The table holds calculated density of states near the Fermi level and work function. It covers 16 films with (11-20) faces that contain nitrogen. The method is PBE, and the program is SIESTA. The structures used here come from an earlier relaxation with PBEsol.

| crystal | crystal structure | film | DOS within 0.2 eV of the Fermi level (states/eV per atom) | work function (eV) |
|---|---|---|---|---|
| WN(11-20) | WC type | 7.1 Å | 0.6 | 4.3 |
| NbN(11-20) | WC type | 5.9 Å | 0.6 | 3.6 |
| TaNb3N4(11-20) | P-6m2 | 4.4 Å | 0.7 | 3.7 |
| Ta3W2N5(11-20) | – | 7 Å, W at the surface | 0.5 | 4.4 |
| Nb3VN4(11-20) | P-6m2 | 5.8 Å | 0.7 | 3.5 |
| ZrNbCN(11-20) | P3m1 | 4.7 Å | 0.7 | 3.0 |
| ZrWN2(11-20) | P-6m2 | 5.5 Å | 0.2 | 2.8 |
| ZrTiN2(11-20) | R-3m | 9.3 Å | 0.4 | 2.3 |
| NbVN2(11-20) | P3m1 | 9.2 Å | 0.7 | 3.6 |
| W2MoN3(11-20) | P-6m2 | 5.7 Å | 0.4 | 4.2 |
| Ti2AlN(11-20) | P6_3/mmc | 7.4 Å | 0.6 | 2.9 |
| NbVCN(11-20) | P3m1 | 4.3 Å | 0.8 | 3.6 |
| TaNbN2(11-20) | P-6m2 | 7.3 Å | 0.5 | 3.8 |
| Hf2CN(11-20) | R-3m | 9.7 Å | 0.4 | 3.0 |
| TaWN2(11-20) | P-6m2 | 4.3 Å | 0.9 | 3.7 |
| Ta3V2N5(11-20) | – | 7 Å, V at the surface | 0.3 | 3.7 |

The work function ranges from 2.3 eV for ZrTiN2(11-20) to 4.4 eV for Ta3W2N5(11-20). The density of states near the Fermi level does not follow the work function in any clear way here. The mean work function is 2.7 eV for the 3 crystals that contain zirconium. For the remaining crystals it is 3.7 eV.